## The mean nearest-neighbour distance, shear modulus and minimum optical phonon frequency of crystals of four elements

I ran SevenNet-0 calculations in SevenNet for 13 crystals of four elements, and the table below gives the mean nearest-neighbour distance, shear modulus and minimum optical phonon frequency that came out of them. The mean atomic mass in the table is not a result of the calculations but follows directly from the formula.

| crystal | structure | mean atomic mass (u) | mean nearest-neighbour distance (Å) | shear modulus (GPa) | min. optical phonon at Γ (cm⁻¹) |
|---|---|---|---|---|---|
| CaYSbS | P4/mmm | 71 | 2.990 | 24.67 | −72.38 |
| TiMo2SnSe8 | C2/m | 83 | 2.574 | 12.56 | −71.55 |
| CrMoSe2C2 | P2/m | 55 | 2.118 | 22.85 | −65.91 |
| AlGaIn2Sb4 | P3m1 | 102 | 2.756 | 13.20 | 29.08 |
| MgZn2Cd3O6 | P3m1 | 49 | 2.064 | 25.01 | 31.88 |
| GeSnSeS3 | Ima2 | 61 | 2.499 | 17.94 | 45.41 |
| VNiMo2Si2 | Pmma | 60 | 2.456 | 55.83 | 64.58 |
| Ta2NbCN2 | P3m1 | 82 | 2.225 | 130.28 | 75.19 |
| ZnIn4GeN6 | Cm | 57 | 2.016 | 53.68 | 89.24 |
| HfTiNb2Si8 | Cm | 53 | 2.530 | 44.87 | 89.35 |
| WGe2SnO8 | P2/m | 48 | 1.951 | 81.29 | 93.59 |
| SiGeSn2O8 | P2 | 39 | 1.868 | 97.36 | 139.97 |
| CoNiCuRu | I-4m2 | 71 | 2.559 | 40.59 | 141.03 |

Of all the crystals in the table, CoNiCuRu has the highest minimum optical phonon frequency, at 141.03 cm⁻¹, while CaYSbS has the lowest, at −72.38 cm⁻¹. The minimum optical phonon frequency and the shear modulus broadly go together here, so that a higher minimum optical phonon frequency usually comes with a higher shear modulus. An example that does not follow the pattern is CoNiCuRu, whose minimum optical phonon frequency of 141.03 cm⁻¹ exceeds the 75.19 cm⁻¹ of Ta2NbCN2, while the shear modulus of CoNiCuRu (40.59 GPa) is lower than that of Ta2NbCN2 (130.28 GPa). AlGaIn2Sb4 and CaYSbS go against it too, since AlGaIn2Sb4 has the higher minimum optical phonon frequency (29.08 cm⁻¹ against −72.38 cm⁻¹) and yet its shear modulus is lower than that of CaYSbS (13.20 GPa against 24.67 GPa). The mean minimum optical phonon frequency is −30.68 cm⁻¹ for the 3 crystals that contain selenium and 68.15 cm⁻¹ for all the others. A similar minimum optical phonon frequency does not guarantee a similar shear modulus: SiGeSn2O8 and CoNiCuRu have minimum optical phonon frequencies of 139.97 cm⁻¹ and 141.03 cm⁻¹ but shear moduli of 97.36 GPa and 40.59 GPa. Negative values in the phonon table are imaginary frequencies rather than real ones. Wherever they turn up, the structure cannot be stable in this form.